# Indium-doped crystals: distance to the site's neighbours and change in volume per atom

Listed below are 12 indium-doped crystals together with their distance to the site's neighbours and change in volume per atom, as calculated in the unnamed code at the PBEsol level.

| crystal | crystal structure | defect | mean distance to neighbours (Å) | change in volume (%) |
|---|---|---|---|---|
| WO3 | P4/ncc | In-doped, cell of 32 atoms | 2.06 | 5.766 |
| GeS2 | Fdd2 | In-doped, cell of 36 atoms | 2.47 | -5.750 |
| ZnHgTeSe | R3m | In-doped, cell of 28 atoms | 2.77 | 2.606 |
| ZnGeP2 | I-42d | In-doped, cell of 40 atoms | 2.52 | 1.616 |
| CaV2O5 | Pmmn | In-doped, cell of 32 atoms | 1.96 | 2.017 |
| W4Si7Ge | Amm2 | In-doped, cell of 36 atoms | 2.70 | 1.777 |
| TaAl3 | I4/mmm | In-doped, cell of 36 atoms | 2.87 | 1.078 |
| ZnS | P6_3mc | In-doped, cell of 32 atoms | 2.57 | 2.887 |
| PdPtSi2 | P2_1/m | In-doped, −3% biaxial strain in the (010) plane, cell of 32 atoms | 2.70 | 1.237 |
| ZnHgS2 | P6_3mc | In-doped, cell of 32 atoms | 2.49 | 0.987 |
| Zn3N2 | Ia-3 | In-doped, cell of 40 atoms | 2.19 | 2.330 |
| ScS | rock salt | In-doped, cell of 54 atoms | 2.70 | 1.556 |

The largest distance to the site's neighbours in the table belongs to In-doped TaAl3, at 2.87 Å, and the smallest to In-doped CaV2O5, at 1.96 Å. We find no clear pattern linking the distance to the site's neighbours to the change in volume per atom in this set.